### Lattice parameter a and formation energy for crystals of space group P3m1 that contain tellurium

The table lists the lattice parameter a and formation energy of 9 crystals of space group P3m1 that contain tellurium, calculated with PET-MAD-S 1.6 in UPET 0.3.1.

| crystal | a (Å) | formation energy (eV/atom) |
|---|---|---|
| Cd4TeSeS2 | 4.31 | -0.718 |
| CdPbTe2 | 4.64 | -0.424 |
| Cd3TeSeS | 4.37 | -0.690 |
| Cd5HgTe3S3 | 4.39 | -0.558 |
| MgZn5Cd2Te8 | 4.41 | -0.631 |
| Zn3TeSeS | 4.05 | -0.778 |
| Hg3TeSeS | 4.41 | -0.205 |
| Zn3Cd3Te5Se | 4.40 | -0.583 |
| ZnCd3Hg2Te6 | 4.57 | -0.445 |

Crystals with a larger lattice parameter a mostly have a higher formation energy as well. This does not hold for MgZn5Cd2Te8 and Cd5HgTe3S3. The lattice parameter a of MgZn5Cd2Te8, 4.41 Å, exceeds the 4.39 Å of Cd5HgTe3S3, but the formation energy of MgZn5Cd2Te8 is lower: -0.631 eV/atom against -0.558 eV/atom. In the series Zn3TeSeS 4.05 Å, Cd3TeSeS 4.37 Å, Hg3TeSeS 4.41 Å, one element moves down its group, and the lattice parameter a rises at each step. The largest lattice parameter a belongs to CdPbTe2, at 4.64 Å. The smallest belongs to Zn3TeSeS, at 4.05 Å.